## Calculated electron affinity, ionisation energy and band gap of films with (001) faces that contain oxygen

Included here are 10 films with (001) faces that contain oxygen, each with its electron affinity, ionisation energy and band gap. The calculations were carried out in GPAW 26.7.0 at the PW91 level. Geometry relaxation was done separately with PBE, and the resulting structures were used as they stood.

| crystal | crystal structure | film | electron affinity (eV) | ionisation energy (eV) | band gap (eV) |
|---|---|---|---|---|---|
| NaLuO2(001) | I4_1/amd | 7.5 Å | 1.6 | 4.309 | 2.725 |
| HfO2(001) | rutile | 8.1 Å | 2.1 | 5.274 | 3.155 |
| MgO(001) | rock salt | 8.5 Å | 1.8 | 5.287 | 3.533 |
| MgHf2O5(001) | Cmcm | 10.5 Å | 2.0 | 5.546 | 3.561 |
| Ag2CO3(001) | P2_1/m | 15.0 Å | 5.4 | 6.142 | 0.788 |
| SiO2(001) | rutile | 8.1 Å | 4.5 | 6.735 | 2.238 |
| NbInO4(001) | P2/c | 10.4 Å | 4.4 | 6.808 | 2.378 |
| BaWO4(001) | I4_1/a | 12.9 Å | 2.5 | 6.992 | 4.463 |
| SnO2(001) | Pbcn | 10.6 Å | 6.9 | 7.370 | 0.500 |
| Ga2Ge2O7(001) | C2/c | 13.9 Å | 4.7 | 7.416 | 2.696 |

In most cases, the entries with a larger electron affinity are also those with a higher ionisation energy. One counter-example is Ag2CO3(001), whose electron affinity of 5.4 eV is larger than the 2.5 eV of BaWO4(001). Even so, its ionisation energy is lower, at 6.142 eV compared with 6.992 eV. The largest electron affinity in the table belongs to SnO2(001) (6.9 eV), and the smallest to NaLuO2(001) (1.6 eV).